## Table of maximum atomic spin moments: crystals of three elements

This table holds calculated maximum atomic spin moments for 11 crystals of three elements. The calculations were done in FLEUR at the PBE level. We took the crystal structures from an earlier relaxation with PBEsol. Mind that the mean atomic mass is not calculated here. It is fixed by the chemical formula.

| crystal | mean atomic mass (u) | max. spin moment of an atom (μB) |
|---|---|---|
| Co3Pt2Re3 (P-6m2) | 140.7 | 0.9 |
| HfV3O8 (P-4m2) | 38.3 | 0.9 |
| FePdSn4 (I422) | 106.2 | 1.5 |
| Ta3Mn3Sn2 (P-6m2) | 118.1 | 1.8 |
| Cr3Fe3Ge2 (Amm2) | 58.6 | 2.0 |
| Hf2CrN3 (Immm) | 75.2 | 2.2 |
| Fe4Ni3Pt (P4/mmm) | 74.3 | 2.7 |
| MnPtTe2 (Pmma) | 126.3 | 3.1 |
| MnCoS (P-43m) | 48.6 | 3.3 |
| Li3LaMn2 (P6/mmm) | 44.9 | 3.6 |
| Gd2SeS (R-3m) | 106.4 | 6.9 |

The mean atomic mass does not follow the maximum atomic spin moment in any clear way here.